## Calculated maximum atomic spin moment and maximum gap near the Fermi level for point defects in crystals that contain gallium

The table lists maximum atomic spin moment and maximum gap near the Fermi level for 7 point defects in crystals that contain gallium, calculated with AM05 in SIESTA 5.4.2. The crystal structures had been relaxed with PBE before these calculations.

```
crystal,crystal structure,defect,max. spin moment of an atom (μB),max. gap near the Fermi level (eV)
GaIn3O6,R3,"In vacancy (site 1 of 3), cell of 39 atoms",0.44,1.108
Ga2O3,R-3c,"Zn-doped, cell of 40 atoms",0.10,2.152
AlGaIn2O6,R3,"Ga vacancy, cell of 39 atoms",0.41,1.837
Al5GaN6,P31m,16.7% C,0.48,3.052
AlGaO3,R-3,"Pb-doped, cell of 40 atoms",0.24,1.760
GaS,–,"5.56% As, sheet",0.40,1.581
Al2GaInO6,R3,"Al vacancy (site 2 of 2), cell of 39 atoms",0.41,2.409
```

The maximum gap near the Fermi level ranges from 1.108 eV for the In vacancy in GaIn3O6 up to 3.052 eV for Al5GaN6 with 16.7% C. Sorting the crystals by maximum atomic spin moment leaves the maximum gaps near the Fermi level without a clear trend.